Computed values of band gaps for crystals that contain oxygen

For 15 crystals that contain oxygen, the band gaps were computed at the PBE level with FLEUR. The results are collected in the table. Structural relaxation was carried out in advance with PBEsol. The mean atomic mass given in the table is derived from the formula, not from the calculations.

\begin{tabular}{lrrr}
\hline
crystal & structure & band gap (eV) & mean atomic mass (u) \\
\hline
LaLuO3 & P3m1 & 4.11 & 72 \\
MgO & zinc blende & 3.61 & 20 \\
LaAlO3 & cubic perovskite & 3.55 & 43 \\
GeO2 & P3\_221 & 3.47 & 35 \\
ZrHfO4 & P4/mmm & 3.37 & 56 \\
BaZr2SnO6 & P4/mmm & 3.15 & 53 \\
KLaZr2O6 & P4/mmm & 3.09 & 46 \\
ZrGe2SnO8 & P-1 & 2.65 & 40 \\
CdTiO3 & R32 & 1.95 & 42 \\
Sr3PbO & Pm-3m & 0.00 & 97 \\
VCuTeO & P4/nmm & 0.00 & 65 \\
Ti4Al2CO & P-3m1 & 0.00 & 34 \\
MnO2 & Pnnm & 0.00 & 29 \\
HfNbO4 & I-4m2 & 0.00 & 56 \\
Ba2CoHgO4 & P4/mmm & 0.00 & 75 \\
\hline
\end{tabular}

Averaged over the 3 crystals that contain lanthanum, the band gap is 3.58 eV. For the other crystals the average is 1.52 eV. Within this set of crystals, the band gap shows no evident dependence on the mean atomic mass.